The numbers below are calculated, not measured. They give maximum lasting d-shell moment, Sommerfeld coefficient and quasiparticle mass enhancement for 14 crystals of space group Pmmm, from PBEsol+DMFT runs in w2dynamics. Before these runs, the structures were relaxed with a different method, r2SCAN. DMFT describes the paramagnet at 600 K.

| crystal | max. lasting moment of a d shell (μB) | Sommerfeld coefficient γ (mJ/(K²·mol of atoms)) | mass enhancement |
|---|---|---|---|
| TiTa3C4 | 0.026 | 0.9 | 1.024 |
| TaNbW2 | 0.088 | 1.7 | 1.027 |
| AlIrWMo | 0.080 | 1.2 | 1.040 |
| Ta3MoC4 | 0.127 | 1.0 | 1.052 |
| Hf3NbN4 | 0.103 | 0.8 | 1.060 |
| PtIrWMo | 0.119 | 1.5 | 1.069 |
| Hf3TiN4 | 0.173 | 0.9 | 1.128 |
| In3Ru2Pb | 0.104 | 1.5 | 1.134 |
| TiAl3 | 0.165 | 1.3 | 1.136 |
| ZrTi3N4 | 0.114 | 1.1 | 1.177 |
| HfTi3N4 | 0.108 | 1.1 | 1.185 |
| VWB4 | 0.272 | 1.3 | 1.186 |
| BaSrCuO3 | 0.293 | 0.6 | 1.646 |
| CoCuAgSn | 0.461 | 2.5 | 1.684 |

There is a rough trend. A larger maximum lasting d-shell moment mostly comes with a larger quasiparticle mass enhancement. It doesn't hold for every pair. Ta3MoC4 has a maximum lasting d-shell moment of 0.127 μB and In3Ru2Pb one of 0.104 μB. Still, the quasiparticle mass enhancement of Ta3MoC4 (1.052) is smaller than that of In3Ru2Pb (1.134). The largest maximum lasting d-shell moment in the table belongs to CoCuAgSn (0.461 μB). The smallest belongs to TiTa3C4 (0.026 μB).

One caveat: some of these crystals exist only on paper. Whether all of them can be made is not shown by these calculations.